Density, effective electron mass, mean nearest-neighbour distance and effective hole mass of crystals of space group R3m that contain tellurium

The density, effective electron mass, mean nearest-neighbour distance and effective hole mass of 7 crystals of space group R3m that contain tellurium in this table come from PBE+D3(BJ) calculations in GPAW 26.7.0.

```
crystal    density (g/cm³)  electron mass (mₑ)  mean nearest-neighbour distance (Å)  hole mass (mₑ)
BiSbTeSe2             7.11                0.12                                2.903             0.1
Sb2Te2S               6.24                0.15                                2.894             0.2
CdPbTe2               6.44                0.35                                2.885             0.4
BiAsTeSe2             7.12                0.12                                2.804             0.2
MgCdTe2               4.85                0.15                                2.783             0.4
Al2TeSe               3.95                0.35                                2.549             0.3
MoTeS                 7.06                0.56                                2.513             0.9
```

Of all crystals here, BiSbTeSe2 has the largest mean nearest-neighbour distance and MoTeS the smallest. The effective hole mass and the mean nearest-neighbour distance tend to move in opposite directions: a larger effective hole mass mostly comes with a smaller mean nearest-neighbour distance. An exception: CdPbTe2 has a larger effective hole mass than Al2TeSe (0.4 mₑ against 0.3 mₑ), while its mean nearest-neighbour distance is larger (2.885 Å against 2.549 Å).